This section reports calculated lattice parameter c and band gap for 9 crystals of space group Pmma. All values were obtained with rev-vdW-DF2 as implemented in Quantum ESPRESSO 7.5.

```
crystal  c (Å)  band gap (eV)
InAlN2    5.91          0.646
AlBN2     5.02          2.360
NbWS4     5.65          0.000
GaAlN2    5.51          1.479
WMoSe4    5.72          0.861
ZnSnO2    4.74          0.000
BSbN2     5.89          0.000
AlPN2     4.97          0.000
WMoS4     5.49          0.834
```

No clear relation between the band gap and the lattice parameter c can be seen in this table.